# On the mean nearest-neighbour distance and surface energy of films that contain cadmium

In the table that follows, 13 films that contain cadmium are listed together with their mean nearest-neighbour distance and surface energy, as calculated with PET-OMAD-S in UPET.

| crystal | crystal structure | film | mean nearest-neighbour distance (Å) | surface energy (J/m²) |
|---|---|---|---|---|
| Li2CdGe2Sn(11-20) | R3m | 6.7 Å | 2.675 | 0.567 |
| CdSe(110) | rock salt | 12.0 Å | 2.695 | 0.569 |
| Be4CdSe2S3(11-20) | R3m | 7.2 Å | 2.110 | 0.399 |
| CdCN2(11-20) | R-3m | 12.3 Å | 1.494 | 0.459 |
| Cd2SeS(11-20) | P3m1 | 8.6 Å | 2.506 | 0.322 |
| MgCdAsCl(11-20) | P3m1 | 6.6 Å | 2.486 | 0.278 |
| Zn2CdSe3(11-20) | P3m1 | 4.2 Å | 2.402 | 0.293 |
| BaCd2P2(11-20) | P-3m1 | 6.7 Å | 2.693 | 0.654 |
| CdSnTe2(11-20) | R-3m | 8.9 Å | 2.853 | 0.292 |
| Cd3SeS2(100) | Imm2 | 8.4 Å | 2.492 | 0.380 |
| CdO(110) | zinc blende | 10.8 Å | 2.143 | 0.828 |
| Li2CdAg(100) | F-43m | 11.4 Å | 2.751 | 0.735 |
| CaZnCd(010) | Ima2 | 4.0 Å | 2.725 | 0.769 |

The mean nearest-neighbour distance ranges from 1.494 Å for CdCN2(11-20) to 2.853 Å for CdSnTe2(11-20). The surface energy and the mean nearest-neighbour distance do not appear to be related in any clear way for the crystals listed here.